The table lists the density of states at the Fermi level and mean nearest-neighbour distance of 6 crystals that contain vanadium. The values were calculated with LDA in the unnamed code. The column for mean atomic mass is taken from the formula of each crystal. It is not a calculated result.

```
crystal    structure  DOS at the Fermi level (states/eV per atom)  mean nearest-neighbour distance (Å)  mean atomic mass (u)
VH         rock salt                                        0.793                               1.9344                 25.98
VC          P6_3/mmc                                        0.684                               1.9631                 31.48
TiVPb2O6        Pmm2                                        0.288                               2.0663                 60.92
TiVPb2Se6       Pmm2                                        0.296                               2.4614                 98.70
TiVPb2S6        Pmm2                                        0.324                               2.3414                 70.56
VNiCu           Imm2                                        0.670                               2.4552                 57.73
```

Of the crystals in the table, VH has the highest density of states at the Fermi level, at 0.793 states/eV per atom. TiVPb2O6 has the lowest, at 0.288 states/eV per atom. The mean atomic mass and the density of states at the Fermi level tend to move in opposite directions. A higher mean atomic mass usually goes with a lower density of states at the Fermi level. TiVPb2Se6 goes against this tendency when set beside TiVPb2O6. Its mean atomic mass is higher (98.70 u against 60.92 u). Its density of states at the Fermi level is higher (0.296 states/eV per atom against 0.288 states/eV per atom). The mean density of states at the Fermi level is 0.303 states/eV per atom for the 3 crystals that contain lead. It is 0.716 states/eV per atom for the rest.